The table lists elastic constant C13, formation energy and minimum optical phonon frequency for 6 crystals of space group P4/mmm, calculated with PBEsol in VASP 6.6.1.

| crystal | C13 (GPa) | formation energy (eV/atom) | min. optical phonon at Γ (cm⁻¹) |
|---|---|---|---|
| Tl2IBr | 5.16 | −0.798 | 14.26 |
| BaNaZr2O6 | 67.97 | −2.927 | −50.32 |
| Cu5Ag | 142.42 | 0.051 | 79.80 |
| FePd | 149.71 | −0.033 | 174.94 |
| NbPtRu2 | 229.99 | −0.410 | 134.22 |
| NbRu2Mo | 255.86 | −0.007 | 116.18 |

Of all entries, FePd shows the highest minimum optical phonon frequency (174.94 cm⁻¹) and BaNaZr2O6 the lowest (−50.32 cm⁻¹). Crystals with a higher minimum optical phonon frequency tend to have a higher elastic constant C13 as well. The tendency does not hold for FePd compared with NbRu2Mo. With minimum optical phonon frequency values of 174.94 cm⁻¹ and 116.18 cm⁻¹, their elastic constants C13 are 149.71 GPa and 255.86 GPa, so the elastic constant C13 of FePd is lower.

Where the phonon table gives a negative frequency, the frequency is imaginary, and the structure in this form is not stable.